In what follows, 9 crystals that contain oxygen are compared by their band gap and volume per atom, all calculated with PBEsol in VASP 6.6.1.

| crystal | structure | band gap (eV) | volume per atom (Å³) |
|---|---|---|---|
| BaSrCdO3 | Imm2 | 0.690 | 17.464 |
| LaScAg2O4 | P2/m | 2.445 | 16.109 |
| La2AlCu3O6 | C2/m | 2.108 | 14.726 |
| LaCrTeO6 | P-31m | 0.000 | 13.559 |
| ScPb2PO6 | P4/mmm | 0.660 | 11.890 |
| Mg2Zn5O7 | R3m | 0.931 | 11.861 |
| SrZrRu2O6 | Fm-3m | 0.000 | 11.582 |
| Cr2CdO4 | spinel | 0.846 | 11.315 |
| Hf3TiO8 | P4/mmm | 1.430 | 10.214 |

At the top of the range in volume per atom stands BaSrCdO3 with 17.464 Å³, while Hf3TiO8, with 10.214 Å³, sits at the bottom. Within this set, knowing the band gap gives no clear indication of the volume per atom. Among the 3 crystals that contain lanthanum, the mean volume per atom is 14.798 Å³, compared with 12.388 Å³ for the remaining ones.